Volume per atom and minimum optical phonon frequency across crystals that contain hafnium

Below are volume per atom and minimum optical phonon frequency of 7 crystals that contain hafnium. The values come from CHGNet 0.3.0+D3(BJ) calculations run in the chgnet package. Atomic masses were taken from the formulas. They are not calculation output.

```
crystal	volume per atom (Å³)	mean atomic mass (u)	min. optical phonon at Γ (cm⁻¹)
Hf2TiVO8 (Cm)	13.191	48.65	-34.01
ZrHfMo2O8 (P2/m)	10.722	49.13	-163.30
HfTiS4 (P2/m)	19.851	59.10	58.51
HfSnO4 (Cmmm)	12.467	60.20	93.00
HfO2 (P4_2/nmc)	11.141	70.16	-150.56
HfS2 (CdI2 type)	21.847	80.87	142.59
HfSe2 (CdI2 type)	23.880	112.14	88.65
```

The table shows a tendency for minimum optical phonon frequency to follow volume per atom. Crystals with a larger volume per atom mostly have a higher minimum optical phonon frequency. HfTiS4 and HfSnO4 go against this tendency. HfTiS4 has the larger volume per atom (19.851 Å³ against 12.467 Å³), yet its minimum optical phonon frequency is lower: 58.51 cm⁻¹ against 93.00 cm⁻¹. The highest minimum optical phonon frequency in the table belongs to HfS2 (142.59 cm⁻¹), the lowest to ZrHfMo2O8 (-163.30 cm⁻¹). Phonon table: any negative frequency listed is an imaginary one and shows that this form of the structure is not stable.